The workflow computed volume per atom, net spin moment per atom outside the frozen 4f shells and formation energy for 8 crystals of space group I4/mmm. It used PBE as the method and VASP as the program. The results are collected in the following table. Unlike the other values, the mean atomic mass requires no calculation. The formula determines it.

```
crystal	volume per atom (Å³)	net moment per atom, without frozen 4f (μB)	mean atomic mass (u)	formation energy (eV/atom)
TbNiB4	10.1	0.000	43	-0.581
TbV4Al8	16.7	0.000	45	-0.259
NdAl4Fe4Ni4	13.7	0.752	55	-0.258
TmZn8Cr4	15.3	0.000	69	0.095
CaDyCo3As4	17.0	0.074	75	-0.656
HoCo2Sb2	19.4	0.307	105	-0.351
Sm2MnPd2Sb4	23.3	0.394	117	-0.673
Er12V2In3	27.3	0.069	144	-0.109
```

Sorting by volume per atom gives a rough picture of the mean atomic mass. Crystals with a larger volume per atom mostly also have a higher mean atomic mass. TbV4Al8 and NdAl4Fe4Ni4 are an example of an exception. Although the volume per atom of TbV4Al8 is larger, at 16.7 Å³ against 13.7 Å³, its mean atomic mass is lower, at 45 u against 55 u. The volume per atom is largest for Er12V2In3 (27.3 Å³) and smallest for TbNiB4 (10.1 Å³).

Not all of these crystals are known to be makeable. Some exist only on paper, and calculations of this kind do not settle the question.